# Results for crystals that contain nitrogen: volume per atom and phonon-limited resistivity at 300 K

Listed below are 9 crystals that contain nitrogen together with their volume per atom and phonon-limited resistivity at 300 K. These values were obtained from PBEsol calculations in the unnamed code.

\begin{tabular}{lrr}
\hline
crystal & volume per atom (Å³) & resistivity from phonons at 300 K (μΩ cm) \\
\hline
VMo3N4 (P-6m2) & 9.5 & 27.10 \\
Ti2CN (R-3m) & 9.6 & 12.02 \\
Nb3VN4 (Pmm2) & 10.0 & 19.06 \\
ZrHfTi2N4 (Pmm2) & 10.5 & 17.41 \\
ZrTiN2 (P-6m2) & 10.6 & 15.74 \\
HfTiCN (R3m) & 10.8 & 13.23 \\
Hf2CN (P4/mmm) & 11.8 & 11.45 \\
Ti3Al2MoN2 (P3m1) & 12.8 & 24.28 \\
ZrHf2TiN2 (Amm2) & 14.5 & 26.97 \\
\hline
\end{tabular}

Of the crystals in the table, VMo3N4 has the highest phonon-limited resistivity at 300 K, at 27.10 μΩ cm, and Hf2CN has the lowest, at 11.45 μΩ cm. No clear relation between volume per atom and phonon-limited resistivity at 300 K is apparent in this table. For the 3 crystals in the table that contain carbon, the mean phonon-limited resistivity at 300 K amounts to 12.23 μΩ cm. The remaining crystals average 21.76 μΩ cm. A close match in volume per atom does not imply a close match in phonon-limited resistivity at 300 K. The volume per atom of VMo3N4 is 9.5 Å³ and that of Ti2CN is 9.6 Å³, while the corresponding phonon-limited resistivities at 300 K are 27.10 μΩ cm and 12.02 μΩ cm.